For 11 lithium vacancies, the outward shift of the neighbours, maximum gap near the Fermi level and maximum shift of a host atom were calculated with r2SCAN using the unnamed plane-wave code. The results are tabulated below.

\begin{tabular}{lrrrrr}
\hline
crystal & crystal structure & defect & mean outward shift of neighbours (Å) & max. gap near the Fermi level (eV) & max. shift of a host atom (Å) \\
\hline
Li4Nb3Mn3Te2O16 & Cm & Li vacancy (site 2 of 4), cell of 27 atoms & 0.135 & 0.6 & 0.2 \\
Li2NiO2 & Immm & Li vacancy, cell of 44 atoms & 0.112 & 1.1 & 0.2 \\
LiNO3 & R-3c & Li vacancy, cell of 29 atoms & 0.092 & 3.6 & 0.1 \\
Li2TaNbO6 & R3 & Li vacancy (site 1 of 2), cell of 39 atoms & 0.113 & 3.7 & 0.2 \\
LiH & rock salt & Li vacancy, cell of 53 atoms & 0.133 & 3.7 & 0.1 \\
Na3Li3CdBr8 & C2/m & Li vacancy (site 2 of 2), cell of 29 atoms & 0.172 & 3.9 & 0.2 \\
Li2S & antifluorite & Li vacancy, cell of 47 atoms & 0.120 & 3.9 & 0.2 \\
NaLiTaNbO6 & R3 & Li vacancy, cell of 39 atoms & 0.090 & 4.6 & 0.1 \\
Li2SiO3 & Cmc2\_1 & Li vacancy, cell of 47 atoms & 0.144 & 5.9 & 0.2 \\
LiBr & rock salt & Li vacancy, cell of 53 atoms & 0.066 & 5.9 & 0.1 \\
LiF & rock salt & Li vacancy, cell of 31 atoms & 0.087 & 10.3 & 0.1 \\
\hline
\end{tabular}

The outward shift of the neighbours was largest for the Li vacancy in Na3Li3CdBr8, with 0.172 Å, and smallest for the Li vacancy in LiBr, with 0.066 Å. The maximum shift of a host atom mostly rose with the outward shift of the neighbours across the table. The Li vacancy in LiH (outward shift of the neighbours 0.133 Å, maximum shift of a host atom 0.1 Å) and the Li vacancy in Li2NiO2 (outward shift of the neighbours 0.112 Å, maximum shift of a host atom 0.2 Å) did not fit: the crystal with the larger outward shift of the neighbours had the smaller maximum shift of a host atom.